This table gives 11 crystals of three elements with their Young's modulus and bulk modulus, calculated in MACE 0.3.16 with MACE-MPA-0.

```
crystal           Young's modulus (GPa)  bulk modulus (GPa)
Ta5NbSb2 (P-4m2)                    218               251.5
SiGeO4 (I-4m2)                      266               179.1
ZrHfAs4 (Pmn2_1)                    168               109.4
Co3RuSi8 (Pm-3m)                     95               176.2
Co2Ni3Cu (C2/m)                     247               195.8
HfCd2O4 (Pbam)                      110                86.7
SrPd4Pt (Cmmm)                      120               104.5
SiSnSb2 (P4/mmm)                     23                57.5
TiVSi2 (Pmmm)                       154               151.3
Ni2Pd4Ge3 (Amm2)                     78               141.6
TaNbMo (P3m1)                       154               232.7
```

Young's modulus tends to be higher where bulk modulus is higher. Co3RuSi8 and ZrHfAs4 go against this: Co3RuSi8 has the higher bulk modulus (176.2 GPa against 109.4 GPa) but the lower Young's modulus (95 GPa against 168 GPa).

Bulk modulus is almost the same for SiGeO4 and Co3RuSi8, 179.1 GPa and 176.2 GPa, while Young's modulus differs clearly: 266 GPa against 95 GPa. Ta5NbSb2 has the highest bulk modulus at 251.5 GPa. SiSnSb2 has the lowest bulk modulus at 57.5 GPa.